# Mean nearest-neighbour distance, work function and surface energy across films with (100) faces that contain tungsten

Here we have 18 films with (100) faces that contain tungsten, and the table gives their mean nearest-neighbour distance, work function and surface energy as we calculate them with r2SCAN in VASP.

| crystal | crystal structure | film | mean nearest-neighbour distance (Å) | work function (eV) | surface energy (J/m²) |
|---|---|---|---|---|---|
| TaW2Mo2(100) | C2/m | 6.5 Å | 2.6401 | 4.31 | 3.7 |
| TaWMo(100) | Fmm2 | 7.9 Å | 2.6165 | 4.06 | 3.7 |
| WMo2(100) | Fmmm | 6.3 Å | 2.5715 | 3.95 | 3.7 |
| WMoC(100) | Pca2_1 | 6.0 Å | 2.0694 | 4.24 | 3.2 |
| Ta3WN4(100) | Imm2 | 5.8 Å | 2.0970 | 4.57 | 2.9 |
| IrW(100) | Pmma | 13.3 Å | 2.6601 | 5.00 | 2.8 |
| TiW(100) | Cmmm | 11.0 Å | 2.6742 | 3.83 | 2.8 |
| RhW(100) | Pmma | 8.8 Å | 2.6092 | 4.85 | 2.6 |
| TaWN2(100) | Imm2 | 8.7 Å | 2.1324 | 4.61 | 2.4 |
| W2MoSi6(100) | Fmmm | 6.8 Å | 2.5353 | 4.26 | 2.4 |
| WMoSi4(100) | Cmmm | 9.0 Å | 2.5292 | 4.25 | 2.4 |
| TaWMoSi6(100) | Fmm2 | 9.1 Å | 2.5557 | 4.17 | 2.3 |
| W2MoSi4Ge2(100) | Fmm2 | 9.2 Å | 2.5311 | 4.36 | 2.1 |
| WGe2(100) | I4/mmm | 6.6 Å | 2.6201 | 4.90 | 2.1 |
| NbWSi4(100) | Cmmm | 4.6 Å | 2.5057 | 4.29 | 2.1 |
| NbWSi2Ge2(100) | C2/m | 12.2 Å | 2.6010 | 4.32 | 1.7 |
| NbWGe4(100) | C2/m | 12.5 Å | 2.6779 | 4.33 | 1.4 |
| TiWO4(100) | Pmn2_1 | 8.5 Å | 1.8837 | 3.36 | 1.4 |

If we scan the work function column, IrW(100) comes out on top and TiWO4(100) ends up at the bottom. Mean nearest-neighbour distance goes up and down with no clear relation to work function in these crystals. Compare WMoC(100) and NbWSi4(100). Their work function is nearly equal (4.24 eV and 4.29 eV), while their mean nearest-neighbour distance is clearly apart (2.0694 Å and 2.5057 Å).